### Shear modulus, formation energy and transverse speed of sound, calculated for crystals that contain selenium

We calculated shear modulus, formation energy and transverse speed of sound for 6 crystals that contain selenium with rVV10, running VASP. The values follow.

\begin{tabular}{lrrrr}
\hline
crystal & structure & shear modulus (GPa) & formation energy (eV/atom) & transverse speed of sound (km/s) \\
\hline
Ge4SeS3 & R3m & 23.21 & -0.367 & 2.3 \\
GeSnSe2 & P4/mmm & 32.86 & -0.349 & 2.4 \\
PdSeS & P2\_1/c & 20.19 & -0.296 & 1.9 \\
PdSe2 & Pa-3 & 17.30 & -0.242 & 1.6 \\
GeSe & rock salt & 41.51 & -0.260 & 2.8 \\
GeSe & NiAs type & 29.38 & -0.194 & 2.4 \\
\hline
\end{tabular}

Where the transverse speed of sound is higher, the shear modulus is mostly higher too. The transverse speed of sound is highest for GeSe (rock salt) and lowest for PdSe2.